For 15 hydrogen interstitials, we calculated maximum gap near the Fermi level, maximum shift of a host atom and defect formation energy with PBEsol as implemented in VASP 6.6.1, and the results are collected below.

| crystal | crystal structure | defect | max. gap near the Fermi level (eV) | max. shift of a host atom (Å) | defect formation energy (eV) |
|---|---|---|---|---|---|
| Mg3CdF8 | Pmmm | H interstitial, cell of 37 atoms | 4.2 | 0.680 | 2.12 |
| Ba3HfSn2O9 | P4/mmm | H interstitial, cell of 31 atoms | 1.8 | 0.380 | 1.50 |
| AlBN2 | P3m1 | H interstitial, −1% biaxial strain in the (0001) plane, cell of 37 atoms | 2.0 | 0.503 | 1.93 |
| Li2S | antifluorite | H interstitial, cell of 49 atoms | 1.5 | 0.029 | 1.94 |
| ZrO2 | Pca2_1 | H interstitial, cell of 25 atoms | 3.8 | 0.142 | 2.10 |
| RbLiSe | P4/nmm | H interstitial, cell of 25 atoms | 1.9 | 0.044 | 2.01 |
| Na2MgZnAs2 | P-4m2 | H interstitial, −2% biaxial strain in the (001) plane, cell of 25 atoms | 0.2 | 0.148 | 1.26 |
| Mg3ZnO4 | R-3m | H interstitial, cell of 33 atoms | 2.7 | 0.382 | 2.92 |
| YAlO3 | R32 | H interstitial, cell of 41 atoms | 3.6 | 1.078 | 2.00 |
| Ta2O5 | Cmmm | H interstitial, cell of 29 atoms | 2.3 | 0.404 | 0.24 |
| Si3SnO8 | Cmmm | H interstitial, cell of 25 atoms | 3.4 | 0.200 | 2.82 |
| Mg2SnO4 | spinel | H interstitial, cell of 29 atoms | 1.9 | 0.269 | 1.13 |
| Ga3InN4 | P3m1 | H interstitial, cell of 33 atoms | 0.7 | 0.349 | 1.41 |
| VAlC2 | R3m | H interstitial, cell of 29 atoms | 0.9 | 0.169 | 0.15 |
| NaHO | Pbcm | H interstitial, cell of 25 atoms | 3.1 | 1.384 | 2.30 |

There is a clear tendency in the table for a larger maximum gap near the Fermi level to come with a higher defect formation energy. Look at the H interstitial in Ta2O5 and the H interstitial in Li2S to see that the rule is not strict: the H interstitial in Ta2O5 has a larger maximum gap near the Fermi level (2.3 eV against 1.5 eV), but a lower defect formation energy (0.24 eV against 1.94 eV). If we split the table, the 8 crystals that contain oxygen average 2.8 eV in maximum gap near the Fermi level, the remaining ones 1.6 eV. The defect energies assume atoms are exchanged with the pure elements, and the defects carry no charge.